# Calculation results for crystals that contain phosphorus, mean nearest-neighbour distance and density

This table holds calculated mean nearest-neighbour distance and density for 9 crystals that contain phosphorus. The method was MACE-MPA-0, run in MACE. The mean atomic mass was worked out from the formula. The calculations did not produce it.

```
crystal     structure  mean atomic mass (u)  mean nearest-neighbour distance (Å)  density (g/cm³)
Cs2AsPH4O8         Pm                    31                               1.4914             3.27
CoP2O6           C2/c                    24                               1.5889             3.35
MgSnP2          I-42d                    51                               2.5365             3.38
AlIn3P4          Pmm2                    62                               2.4862             4.11
Ga8AsP7            R3                    53                               2.3641             4.45
CdHgPCl          P3m1                    95                               2.5818             5.37
LuPO4          P6_422                    45                               1.6628             5.43
SnPbP2           P2/m                    97                               2.4432             5.96
LaCo2P2        I4/mmm                    64                               2.4014             6.60
```

- Crystals with a higher mean atomic mass mostly have a larger mean nearest-neighbour distance as well.
- LaCo2P2 is an exception. Its mean atomic mass is higher than that of MgSnP2, 64 u against 51 u. Yet its mean nearest-neighbour distance is smaller, 2.4014 Å against 2.5365 Å.
- The mean nearest-neighbour distance ranges from 1.4914 Å for Cs2AsPH4O8 to 2.5818 Å for CdHgPCl.